## Crystals of space group R3: band gaps

We report here the band gaps of 9 crystals of space group R3, as calculated at the SCAN level in VASP 6.6.1. All calculations were carried out on structures relaxed beforehand with PBE. The mean atomic mass given in the table is derived from the composition alone and is not a result of the calculations.

```
crystal    mean atomic mass (u)  band gap (eV)
Al3GaO6                    24.7          5.276
MnFeSb2O6                  45.0          0.000
Co4Si3Ge                   49.1          0.000
Al3GaS6                    34.3          2.208
MgZnSn2O6                  42.3          2.335
La2RuBiO6                  68.4          0.000
Co3NiSi4                   43.5          0.000
Al2SnPbO6                  47.6          1.741
LaSc2AlO6                  35.2          4.761
```

A larger band gap is, on the whole, accompanied by a lower mean atomic mass. The comparison of Al2SnPbO6 with Co3NiSi4 runs counter to this trend. Although Al2SnPbO6 has the larger band gap of the two (1.741 eV against 0.000 eV), its mean atomic mass is higher (47.6 u against 43.5 u). The 4 crystals that contain aluminium have a mean band gap of 3.497 eV, compared with 0.467 eV for the remainder.